We calculated the mean nearest-neighbour distance, shear modulus and Poisson's ratio of 12 crystals that contain tellurium with Stillinger-Weber, using LAMMPS, and the results are collected in the following table.

| crystal | mean nearest-neighbour distance (Å) | shear modulus (GPa) | Poisson's ratio |
|---|---|---|---|
| ZnHg3TeSe2S (Amm2) | 2.5549 | 20.00 | 0.344 |
| Cd3HgTe3S (Imm2) | 2.6564 | 21.27 | 0.302 |
| Zn4Te2SeS (C2) | 2.4734 | 32.87 | 0.324 |
| Zn4TeS3 (P3m1) | 2.3829 | 35.81 | 0.349 |
| Hg4TeSeS2 (Pmm2) | 2.5892 | 18.97 | 0.347 |
| Zn4Te2SeS (Pmm2) | 2.4719 | 32.58 | 0.323 |
| Hg4Te3Se (I-42m) | 2.7053 | 15.29 | 0.346 |
| ZnHg2Te3 (Cc) | 2.6976 | 16.07 | 0.342 |
| Cd4HgTe5 (P3m1) | 2.8029 | 18.72 | 0.308 |
| Zn3Hg3Te2Se3S (P31m) | 2.5068 | 23.56 | 0.329 |
| CdHg5Te2Se2S2 (C2) | 2.6183 | 18.71 | 0.336 |
| Hg5TeSe2S2 (C222) | 2.6073 | 19.31 | 0.344 |

The mean nearest-neighbour distance ranges from 2.3829 Å for Zn4TeS3 to 2.8029 Å for Cd4HgTe5. For most of the crystals, a higher shear modulus goes together with a smaller mean nearest-neighbour distance. One departure from the trend involves Cd3HgTe3S and Hg4TeSeS2: Cd3HgTe3S has the higher shear modulus of the two (21.27 GPa versus 18.97 GPa) but the larger mean nearest-neighbour distance (2.6564 Å versus 2.5892 Å). Cd4HgTe5 and ZnHg2Te3 likewise do not follow the tendency. With 18.72 GPa, the shear modulus of Cd4HgTe5 is higher than the 16.07 GPa of ZnHg2Te3, but its mean nearest-neighbour distance (2.8029 Å) is larger than that of ZnHg2Te3 (2.6976 Å).